# Sheets that contain molybdenum: mean nearest-neighbour distance and layer spacing

This table shows the mean nearest-neighbour distance and layer spacing of 12 sheets that contain molybdenum. None of the values is measured: all were calculated in MACE 0.3.16 with MACE-MPA-0+D3(BJ).

| crystal | form | mean nearest-neighbour distance (Å) | layer spacing (Å) |
|---|---|---|---|
| W2Mo2TeSe7 | 2 layers | 2.54 | 6.622 |
| MoSe2 | parallel, Se over Mo | 2.53 | 6.523 |
| WMoSe4 | 4 layers | 2.53 | 6.589 |
| MoTeS | 3 layers | 2.51 | 6.818 |
| MoSeS | 5 layers | 2.45 | 6.295 |
| WMo2Se3S3 | 2 layers | 2.45 | 6.338 |
| Mo2SeS3 | 2 layers | 2.43 | 6.270 |
| MoS2 | turned 180°, S over Mo | 2.41 | 6.134 |
| W4MoS10 | 2 layers | 2.40 | 6.040 |
| W3MoS8 | 2 layers | 2.40 | 6.053 |
| WMoS4 | 4 layers | 2.40 | 6.208 |
| W2MoS6 | 2 layers | 2.40 | 6.064 |

The layer spacing of MoTeS, 6.818 Å, is the largest in the table, while that of W4MoS10, 6.040 Å, is the smallest. Crystals with a larger layer spacing tend to have a larger mean nearest-neighbour distance as well. MoTeS and MoSe2 are one example that goes against this tendency. MoTeS has the larger layer spacing (6.818 Å against 6.523 Å), but its mean nearest-neighbour distance is smaller: 2.51 Å against 2.53 Å. Among the crystals, 9 contain sulfur. Their mean layer spacing is 6.247 Å, against 6.578 Å for the other crystals.